Table of substitution energy, distance to the site's neighbours and density of states near the Fermi level for point defects in crystals that contain selenium

For 6 point defects in crystals that contain selenium, I ran optB88-vdW calculations in CP2K and collected the substitution energy, distance to the site's neighbours and density of states near the Fermi level in the table below.

```
crystal    crystal structure                                                               defect  substitution energy (eV)  mean distance to neighbours (Å)  DOS within 0.4 eV of the Fermi level (states/eV per atom)
PtSnSe4                P-3m1                                            W-doped, cell of 24 atoms                       0.1                            2.560                                                        0.3
HfTaSe4                P-3m1                                           As-doped, cell of 24 atoms                       1.8                            2.648                                                        0.4
TaWTe2Se2               P3m1                                           Cl-doped, cell of 24 atoms                       0.3                            2.560                                                        0.5
PdTeSe                  P3m1                                            S-doped, cell of 27 atoms                      −0.1                            2.512                                                        0.5
NbSnSe2S2               P3m1                                           Ta-doped, cell of 24 atoms                      −0.1                            2.578                                                        0.4
ZrTiSe4                 P2/m  La-doped, +2.4% biaxial strain in the (100) plane, cell of 24 atoms                       0.6                            2.915                                                        0.2
```

There is a tendency for the distance to the site's neighbours to be larger where the substitution energy is higher. The trend breaks for W-doped PtSnSe4 and Ta-doped NbSnSe2S2. Although W-doped PtSnSe4 has the higher substitution energy of the two (0.1 eV and −0.1 eV), its distance to the site's neighbours is smaller, at 2.560 Å against 2.578 Å.

The defects are neutral, and their energies are for atoms exchanged with the pure elements.